### Calculated mean nearest-neighbour distance and density of states near the Fermi level for crystals that contain platinum

Let's start with the table. It holds the mean nearest-neighbour distance and density of states near the Fermi level of 14 crystals that contain platinum, all computed with r2SCAN+rVV10 in VASP.

| crystal | structure | mean nearest-neighbour distance (Å) | DOS within 0.2 eV of the Fermi level (states/eV per atom) |
|---|---|---|---|
| PtMoSe4 | P2/m | 2.5308 | 0.6 |
| NbPt | CsCl type | 2.7942 | 1.4 |
| Pt2Rh | I4/mmm | 2.7250 | 1.8 |
| TiCu4Pt | F-43m | 2.5057 | 0.4 |
| PtSi | Pnma | 2.4181 | 0.2 |
| Pt2Si | P6_3/mmc | 2.4937 | 0.4 |
| Pt6Si2Ge | P31m | 2.4263 | 0.2 |
| LiAl2Pt | Heusler | 2.6136 | 0.2 |
| PtWS4 | P-3m1 | 2.4036 | 0.2 |
| ZrPt | CsCl type | 2.8882 | 0.9 |
| Pt3Te4 | R-3m | 2.6454 | 0.3 |
| Pt2Si | P-62m | 2.4142 | 0.2 |
| PtWTe2Se2 | Pm | 2.5306 | 0.3 |
| Fe3Pt | Cu3Au type | 2.6406 | 1.0 |

The density of states near the Fermi level and the mean nearest-neighbour distance mostly go up together here. Where the density of states near the Fermi level is higher, the mean nearest-neighbour distance is usually larger too. One pair that breaks the pattern is Pt2Si (P6_3/mmc) and LiAl2Pt. The density of states near the Fermi level of Pt2Si (P6_3/mmc) is 0.4 states/eV per atom and that of LiAl2Pt is 0.2 states/eV per atom, yet the mean nearest-neighbour distance of Pt2Si (P6_3/mmc), 2.4937 Å, is smaller than the 2.6136 Å of LiAl2Pt. The mean nearest-neighbour distance is largest for ZrPt (2.8882 Å) and smallest for PtWS4 (2.4036 Å).